**Table of volume per atom and lattice parameter b for crystals of space group Immm that contain carbon**

This step of the workflow collects the volume per atom and lattice parameter b of 18 crystals of space group Immm that contain carbon, each calculated with PBEsol using Quantum ESPRESSO.

```
crystal     volume per atom (Å³)  b (Å)
Zr2Hf3C5                  12.430   4.63
Hf3C2N                    11.965   4.57
Zr3Hf2C2N3                11.994   4.56
Hf4TiC5                   11.815   4.56
Hf2TiC3                   11.517   4.52
ZrTa2C3                   11.442   4.51
Sc3RuC4                   11.223   4.47
Hf2NbCN2                  11.333   4.45
TaNb2C3                   10.997   4.45
ZrTi2C3                   10.886   4.44
TiNb2C3                   10.671   4.40
TaNb2CN2                  10.671   4.40
Nb3CN2                    10.696   4.39
HfTa2V2C5                 10.360   4.38
Ta2CrC3                   10.327   4.37
Sc3FeC4                   10.785   4.30
Sc3CoC4                   10.765   4.29
Ti2VC3                     9.460   4.23
```

Of the crystals in the table, Zr2Hf3C5 has the largest volume per atom, at 12.430 Å³, and Ti2VC3 has the smallest, at 9.460 Å³. Across most of the table, the crystals with a larger volume per atom are also the ones with a larger lattice parameter b. One exception is Sc3FeC4 compared with TiNb2C3: its volume per atom is larger, 10.785 Å³ against 10.671 Å³, but its lattice parameter b of 4.30 Å is smaller than the 4.40 Å of TiNb2C3.